For 11 crystals that contain oxygen, the table gives minimum direct gaps. The values come from GLLB-SC calculations that I run in GPAW 26.7.0. I relaxed the crystal structures beforehand with r2SCAN, a different method from the one behind these values. The mean atomic mass is not a calculated result. It follows from the formula alone.

```
crystal    structure  minimum direct gap (eV)  mean atomic mass (u)
CsAgO         I4/mmm                      3.6                    86
Ta2O5         I4/mmm                      3.8                    63
Ba2TiSnO6     P4/mmm                      4.0                    54
HfTiO4         P-4m2                      4.4                    48
SnO2           Fd-3m                      4.6                    50
HfSn3O8           P2                      4.8                    55
BaHf2PbO6     P4/mmm                      6.3                    80
Ba2HfO4       I4/mmm                      6.5                    74
SrHfO3        P4/mbm                      7.0                    63
HfO2        I4_1/amd                      7.8                    70
HfO2            Pbcn                      7.9                    70
```

Sorting by mean atomic mass does not bring the minimum direct gap into any clear order in this set. The mean minimum direct gap is 6.4 eV among the crystals that contain hafnium (there are 7) and 4.0 eV among the others.